**Calculated transverse speed of sound and elastic constant C11 for crystals that contain magnesium**

The 10 crystals that contain magnesium in the table come with their transverse speed of sound and elastic constant C11. These are PET-MAD-S 1.6 results from UPET. Note on the mass column: these values come from the formulas, not from the calculations.

| crystal | structure | transverse speed of sound (km/s) | mean atomic mass (u) | C11 (GPa) |
|---|---|---|---|---|
| Li2MgPb | P6_3/mmc | 2.154 | 61.3 | 78 |
| NaMgSb | P4/nmm | 2.578 | 56.4 | 66 |
| MgAg | CsCl type | 2.168 | 66.1 | 80 |
| MgS | rock salt | 4.572 | 28.2 | 153 |
| MgSiAsP | R3m | 2.804 | 39.6 | 83 |
| MgCuSe2 | P-6m2 | 1.771 | 61.4 | 81 |
| Mg3Se2S | P-3m1 | 3.599 | 43.8 | 135 |
| MgCd4Te3Se2 | I-4m2 | 1.616 | 101.5 | 63 |
| Mg4As2O9 | P-3c1 | 4.680 | 26.1 | 323 |
| MgAgP | P4/nmm | 2.624 | 54.4 | 136 |

The highest transverse speed of sound in the table belongs to Mg4As2O9, at 4.680 km/s. The lowest belongs to MgCd4Te3Se2, at 1.616 km/s. On the whole, the mean atomic mass is lower in crystals whose transverse speed of sound is higher. MgAg breaks the pattern when set beside Li2MgPb. Its transverse speed of sound is higher (2.168 km/s against 2.154 km/s). Its mean atomic mass, however, is higher (66.1 u against 61.3 u).